We calculated the mean nearest-neighbour distance, density and effective electron mass of 13 crystals of space group C2 with r2SCAN, using VASP 6.6.1, and collect the results here. The column with the mean atomic mass needs no calculation, since it follows from the formula.

```
crystal      mean nearest-neighbour distance (Å)  mean atomic mass (u)  density (g/cm³)  electron mass (mₑ)
GaIn3Hg2Se8                               2.5522                 103.4            5.963                0.13
AlIn3Sb2As2                               2.5956                  95.6            5.273                0.04
AlIn3Ag4Se8                               2.5505                  89.7            5.484                0.09
Cd2As3P                                   2.4437                  80.1            5.396                0.25
Al3GaCd2Se8                               2.4378                  71.9            4.587                0.20
HfWO5                                     1.8958                  63.2            8.608                2.33
ZnCu2SnSeS3                               2.3329                  60.8            4.901                0.09
SiSn3O8                                   1.8918                  42.7            5.543                0.31
Si2GePbO8                                 1.6723                  38.7            4.296                0.82
MgGe2SnO7                                 1.8025                  36.4            4.945                0.32
CdSi2SnO7                                 1.7160                  36.3            5.032                0.38
ScInSiGeO7                                1.7584                  33.9            4.575                0.45
CaMgHN                                    2.1802                  19.8            2.510                1.33
```

The effective electron mass spans from 0.04 mₑ for AlIn3Sb2As2 to 2.33 mₑ for HfWO5. As a rule, the mean nearest-neighbour distance is smaller where the effective electron mass is larger, with some exceptions.

Compare HfWO5 and CdSi2SnO7. The effective electron mass is larger for HfWO5 (2.33 mₑ against 0.38 mₑ), but the mean nearest-neighbour distance of HfWO5 is larger (1.8958 Å against 1.7160 Å), contrary to the trend. A second exception is CaMgHN against MgGe2SnO7: CaMgHN has the larger effective electron mass (1.33 mₑ against 0.32 mₑ), yet its mean nearest-neighbour distance of 2.1802 Å is larger than the 1.8025 Å of MgGe2SnO7. The 4 crystals that contain selenium have a mean effective electron mass of 0.13 mₑ, and the others one of 0.69 mₑ.